The table below lists the band gap and net spin moment per atom of 6 films with (100) faces that contain oxygen, calculated with HSE06 in the unnamed plane-wave code. For the structure relaxation, PBEsol was used, which is not the method behind the values shown here.

```
crystal            crystal structure                   film  band gap (eV)  net moment per atom (μB)
Sr2Fe2Se2OF2(100)             I4/mmm                  4.0 Å           1.84                       0.9
VO2(100)                    P4_2/mnm                 11.3 Å           0.00                       0.3
Ca3V3S2O7(100)                     –  8 Å, S at the surface           0.00                       0.2
Li2VAlO4(100)                   Pmmn                 10.1 Å           2.99                       0.2
Sr2CoCu2S2O2(100)             I4/mmm                  3.8 Å           0.00                       0.3
TaCrO4(100)                   Pmn2_1                  9.1 Å           2.79                       0.5
```

The 3 crystals that contain vanadium have a mean net spin moment per atom of 0.2 μB, the others one of 0.6 μB. In this table, the band gap and the net spin moment per atom show no clear relation.